## Computed minimum optical phonon frequency, density and lattice parameter a for a set of crystals of the Cu3Au type

The table below lists the minimum optical phonon frequency, density and lattice parameter a of 9 crystals of the Cu3Au type. All values were calculated with MACE-MPA-0 using MACE.

\begin{tabular}{lrrr}
\hline
crystal & min. optical phonon at Γ (cm⁻¹) & density (g/cm³) & a (Å) \\
\hline
YPt3 & 93.60 & 15.7 & 4.142 \\
PdMo3 & 129.73 & 10.5 & 3.968 \\
TiAg3 & 86.85 & 8.6 & 4.153 \\
AgBi3 & -33.71 & 10.5 & 4.873 \\
Ag3Sn & 71.39 & 9.4 & 4.279 \\
InCu3 & 95.56 & 8.8 & 3.863 \\
FeCu3 & 150.92 & 8.4 & 3.656 \\
ZrAl3 & 195.62 & 4.2 & 4.093 \\
ScGa3 & 113.69 & 6.0 & 4.126 \\
\hline
\end{tabular}

Crystals with a larger lattice parameter a tend to have a lower minimum optical phonon frequency. ZrAl3 and InCu3 are one example that goes against this tendency. ZrAl3 has the larger lattice parameter a (4.093 Å against 3.863 Å), but its minimum optical phonon frequency is higher: 195.62 cm⁻¹ against 95.56 cm⁻¹. If we take the 3 crystals that contain silver, their mean minimum optical phonon frequency is 41.51 cm⁻¹. For the remaining crystals it is 129.85 cm⁻¹. When reading the phonon frequencies in the table, keep in mind that a negative number marks an imaginary frequency. A structure with an imaginary frequency is not stable in that form.